Crystals that contain bismuth: band gaps

This table records the band gaps calculated for 17 crystals that contain bismuth. VASP 6.6.1 was used with LAK throughout. The crystal structures had been relaxed with PBE+D3(BJ) before these calculations. The column of mean atomic mass was derived from the formulas alone.

| crystal | band gap (eV) | mean atomic mass (u) |
|---|---|---|
| AgBiH4O4 (P2/m) | 1.448 | 38 |
| BiSbS3 (R3m) | 0.870 | 85 |
| BiSCl (Pnma) | 2.360 | 92 |
| AlBiTeSe2 (R3m) | 0.777 | 104 |
| BiSb3Se6 (R3m) | 0.229 | 105 |
| BiSbAsN (R3m) | 0.000 | 105 |
| GaBiTeSe2 (R3m) | 0.315 | 113 |
| BiSbSe3 (R3m) | 0.397 | 114 |
| BiSb3Te3Se3 (Pm) | 0.287 | 119 |
| InBiTeSe2 (R3m) | 0.743 | 122 |
| BiSbTeSe2 (R3m) | 0.672 | 123 |
| BiSb3Te5S (R3m) | 0.253 | 124 |
| BiSb3Te6 (R3m) | 0.000 | 134 |
| Bi2Sb2Te5Se (Cm) | 0.265 | 138 |
| BiSbTe3 (R3m) | 0.251 | 143 |
| NbBi2SbI2 (P-6m2) | 0.000 | 148 |
| TaBiTe4 (P-6m2) | 0.000 | 150 |

Crystals with a higher mean atomic mass mostly had a smaller band gap. The tendency did not hold for BiSbTeSe2 and BiSb3Se6. BiSbTeSe2 had a mean atomic mass of 123 u and a band gap of 0.672 eV, while BiSb3Se6 had 105 u and 0.229 eV, so the higher mean atomic mass came with the larger band gap. The series BiSbS3 0.870 eV, BiSbSe3 0.397 eV, BiSbTe3 0.251 eV differed in one element only, taken from successive rows of one group. Each step down gave a lower band gap.